Listed below are 18 crystals of four elements together with their maximum zone-centre phonon frequency without LO shift, Poisson's ratio and Young's modulus. These quantities were computed at the PET-OMAD-S level, and UPET was used for all calculations.

| crystal | structure | max. phonon at Γ, no LO shift (cm⁻¹) | Poisson's ratio | Young's modulus (GPa) |
|---|---|---|---|---|
| Ta2Nb2CN | P3m1 | 648.46 | 0.34 | 222 |
| InB5Sb5As | Cm | 614.49 | 0.25 | 132 |
| RbGaSbH | P3m1 | 1548.50 | 0.25 | 40 |
| Cd6TeSe3S2 | C2 | 270.50 | 0.36 | 43 |
| In4SbAs2P | I-42m | 306.78 | 0.30 | 65 |
| Al2Ga2InAs5 | R3m | 358.96 | 0.28 | 83 |
| Ba2TiMoO6 | P4/mmm | 542.84 | 0.27 | 254 |
| Al5GaAs2N4 | P3m1 | 694.27 | 0.32 | 130 |
| HfVCN | R3m | 684.49 | 0.24 | 415 |
| AlIn2SbP2 | I-4m2 | 381.68 | 0.34 | 58 |
| Hf3WCN3 | P4mm | 624.52 | 0.28 | 352 |
| CdSn2Se2S | P3m1 | 197.34 | 0.34 | 56 |
| CsCaIBr2 | P4/mmm | 201.66 | 0.29 | 25 |
| Hf2TiNbN4 | Pmn2_1 | 663.16 | 0.27 | 360 |
| Y6ScGaN8 | P2/m | 591.74 | 0.25 | 250 |
| TiMo3CN3 | P3m1 | 695.70 | 0.24 | 490 |
| Mg2ZnCd2Te5 | R3m | 272.20 | 0.35 | 35 |
| ZrHf2TiN4 | P2/m | 594.84 | 0.24 | 365 |

Among the crystals considered, TiMo3CN3 has the highest Young's modulus, at 490 GPa, while the lowest Young's modulus, 25 GPa, is obtained for CsCaIBr2. Crystals with a higher Poisson's ratio tend to have a lower Young's modulus. A deviation is observed for Ta2Nb2CN compared with RbGaSbH. Its Poisson's ratio is higher (0.34 against 0.25), but its Young's modulus (222 GPa) is higher than that of RbGaSbH (40 GPa). A mean Young's modulus of 323 GPa is obtained for the 8 crystals that contain nitrogen, and one of 79 GPa for the remaining crystals.

The synthesizability of these crystals cannot be inferred from calculations of this kind, and a number of them exist only on paper.